For 11 crystals of space group Pmc2_1 that contain germanium, the lattice parameter a and formation energy were calculated with PBE in CP2K and collected in the table below.

| crystal | a (Å) | formation energy (eV/atom) |
|---|---|---|
| YTaSiGe | 3.871 | -0.46 |
| NiPtSiGe | 3.562 | -0.43 |
| PdPtSiGe | 3.650 | -0.48 |
| PdPtGe2 | 3.710 | -0.44 |
| PtRuSiGe | 3.253 | -0.49 |
| NiPtGe2 | 3.615 | -0.36 |
| YTaGe2 | 3.976 | -0.38 |
| CoPtSiGe | 3.483 | -0.42 |
| GaCo4Ge3 | 3.813 | -0.11 |
| NiPdSiGe | 3.484 | -0.39 |
| CoPtGe2 | 3.580 | -0.31 |

Of all entries, YTaGe2 had the largest lattice parameter a, at 3.976 Å, and PtRuSiGe the smallest, at 3.253 Å. The table showed no evident trend linking the formation energy to the lattice parameter a. Averaged over the 7 crystals that contain platinum, the lattice parameter a was 3.550 Å. For the remaining crystals the mean was 3.786 Å.